# Point defects in crystals that contain germanium: calculated distance to the site's neighbours and change in volume per atom

In the table that follows, each of 14 point defects in crystals that contain germanium is listed with its distance to the site's neighbours and change in volume per atom, as calculated in UPET 0.3.1 with PET-MAD-S 1.6.

| crystal | crystal structure | defect | mean distance to neighbours (Å) | change in volume (%) |
|---|---|---|---|---|
| Ca2Pd3Ge | R-3m | 25% Zr | 3.158 | −2.640 |
| CuPdSi2Ge2 | R3m | In-doped, cell of 24 atoms | 2.821 | 2.108 |
| PdIrGe | P-62m | As-doped, cell of 27 atoms | 2.656 | 0.144 |
| Ge | P6_3/mmc | Sb-doped, cell of 32 atoms | 2.634 | 2.174 |
| SiGe6 | C2/m | Sb-doped, cell of 28 atoms | 2.626 | 2.248 |
| PdPt3Si2Ge2 | Pm | 25% As | 2.614 | 1.699 |
| Si2Ge | P3m1 | As-doped, cell of 48 atoms | 2.471 | 0.374 |
| Si8Ge3Sn | P3m1 | P-doped, cell of 36 atoms | 2.404 | −0.131 |
| SrLi2GeS4 | I-42m | Al-doped, +0.8% biaxial strain in the (001) plane, cell of 32 atoms | 2.239 | 0.063 |
| Si3GeC2 | I-4m2 | Sb-doped, cell of 30 atoms | 2.161 | 3.531 |
| Zr3Ge3N8 | R-3m | 16.7% Nb | 1.972 | −0.422 |
| Si5Ge2C3 | Cm | 6.67% Ga | 1.954 | −0.269 |
| Si6GeC5 | Cm | 5.56% Ga | 1.947 | 0.367 |
| Si3Ge3N8 | R-3m | Al-doped, cell of 28 atoms | 1.870 | 1.614 |

The distance to the site's neighbours ranges from 1.870 Å for Al-doped Si3Ge3N8 up to 3.158 Å for Ca2Pd3Ge with 25% Zr. No clear connection between the distance to the site's neighbours and the change in volume per atom can be read from these values. The 4 crystals that contain palladium have a mean distance to the site's neighbours of 2.812 Å, while the others average 2.228 Å.